# Table of Poisson's ratio, shear modulus and refractive index: crystals of space group P2_1/m

For each of 9 crystals of space group P2_1/m, the table lists the Poisson's ratio, shear modulus and refractive index. These are computed values, obtained with PBEsol as implemented in VASP.

| crystal | Poisson's ratio | shear modulus (GPa) | long-wavelength refractive index |
|---|---|---|---|
| LuScO3 | 0.3561 | 47.53 | 2.2 |
| Ba2BrClF2 | 0.3097 | 19.85 | 1.8 |
| LuYO3 | 0.3592 | 49.33 | 2.1 |
| TiSnO3 | 0.2423 | 28.32 | 2.5 |
| NaClO3 | 0.3743 | 6.76 | 1.6 |
| Si2SnN4 | 0.3466 | 66.37 | 2.2 |
| NaHO | 0.2877 | 15.01 | 1.6 |
| SrTeO3 | 0.3234 | 22.46 | 2.2 |
| Li2H4BrClO2 | 0.2619 | 16.11 | 1.7 |

If we separate the 3 crystals that contain chlorine from the rest, their mean refractive index is 1.7, against 2.1 for the rest. If one sorts the crystals by shear modulus, the refractive index mostly increases along with it: a higher shear modulus tends to come with a higher refractive index. The tendency does not hold for LuYO3 and TiSnO3. With 49.33 GPa against 28.32 GPa, LuYO3 has the higher shear modulus, but with 2.1 against 2.5, its refractive index is lower.